Values of volume per atom and density for 15 crystals that contain titanium follow. They were calculated with PBEsol in VASP. The formula alone gives the mean atomic mass. It is not a calculated result.

| crystal | structure | volume per atom (Å³) | density (g/cm³) | mean atomic mass (u) |
|---|---|---|---|---|
| TiPd | Pmma | 15.08 | 8.49 | 77.14 |
| TiTe | CsCl type | 19.30 | 7.55 | 87.73 |
| ZrTiN2 | R-3m | 10.57 | 6.56 | 41.78 |
| Ti3Cd | Cu3Au type | 17.11 | 6.21 | 64.00 |
| Ti3Nb | Cu3Au type | 16.90 | 5.81 | 59.13 |
| Ti3GeC2 | P6_3/mmc | 11.99 | 5.55 | 40.04 |
| Ba3Sr5Ti8O24 | P2 | 12.12 | 5.54 | 40.43 |
| ZrTiSe4 | P2/m | 23.09 | 5.45 | 75.83 |
| Ti5Si | R-3m | 13.79 | 5.37 | 44.57 |
| Ti3Si | Fm-3m | 14.98 | 4.76 | 42.92 |
| TiB | CsCl type | 10.51 | 4.63 | 29.34 |
| TiB | rock salt | 11.32 | 4.30 | 29.34 |
| TiSi3O8 | Cmmm | 8.47 | 4.25 | 21.68 |
| MgTi2 | P-62m | 18.04 | 3.68 | 40.01 |
| TiAl3 | Pmm2 | 15.90 | 3.36 | 32.20 |

- On the whole, the mean atomic mass is higher where the density is higher.
- Compared with ZrTiSe4, ZrTiN2 has the higher density (6.56 g/cm³ against 5.45 g/cm³), yet its mean atomic mass of 41.78 u is lower than the 75.83 u of ZrTiSe4.
- Although its atoms are heavier, ZrTiSe4 is the less dense of the two. Its volume per atom, 23.09 Å³ against 10.57 Å³ for ZrTiN2, accounts for this.
- TiPd has the highest density (8.49 g/cm³), TiAl3 the lowest density (3.36 g/cm³).
- The density hardly separates Ti3GeC2 (5.55 g/cm³) from ZrTiSe4 (5.45 g/cm³), while the mean atomic mass does, at 40.04 u and 75.83 u.